Below you find the band gaps for 6 crystals of two elements. The numbers are calculated values. We used HSE06 in VASP. Unlike the other columns, the mean atomic mass depends only on the formula.

| crystal | structure | mean atomic mass (u) | band gap (eV) |
|---|---|---|---|
| MgSe | rock salt | 51.6 | 2.7 |
| GaAs | CsCl type | 72.3 | 0.0 |
| TaO2 | P4_2/mnm | 71.0 | 0.0 |
| MgTe | wurtzite | 76.0 | 3.2 |
| RbBr | P6_3/mmc | 82.7 | 5.2 |
| BN | Fmm2 | 12.4 | 4.7 |

There is no clear link between the mean atomic mass and the band gap here.